Here we collect 8 point defects in crystals that contain oxygen together with their maximum atomic spin moment and gap between filled and empty levels. Every value was calculated with HSE06, using VASP. The crystal structures used here had been relaxed beforehand with PBE.

| crystal | crystal structure | defect | max. spin moment of an atom (μB) | gap between filled and empty levels (eV) |
|---|---|---|---|---|
| ScZnInO4 | Imma | In vacancy, cell of 27 atoms | 0.467 | 0.181 |
| SnO2 | P4_2/mnm | Sn vacancy, cell of 23 atoms | 0.573 | 0.000 |
| MgZnO2 | R-3m | Zn vacancy, −1.6% biaxial strain in the (0001) plane, cell of 27 atoms | 0.192 | 0.000 |
| MgO | R-3m | P-doped, −2.4% biaxial strain in the (111) plane, cell of 32 atoms | 0.340 | 0.000 |
| Mg2GeSnO6 | R3 | Sb-doped, cell of 40 atoms | 0.248 | 0.586 |
| La2O3 | P-3m1 | Ce-doped, cell of 30 atoms | 0.967 | 2.769 |
| MgZn3O4 | P3m1 | Fe-doped, cell of 32 atoms | 3.608 | 0.000 |
| CaCu2O2 | I4_1/amd | 25% N | 0.206 | 0.143 |

The gap between filled and empty levels and the maximum atomic spin moment do not appear to be related in any clear way here.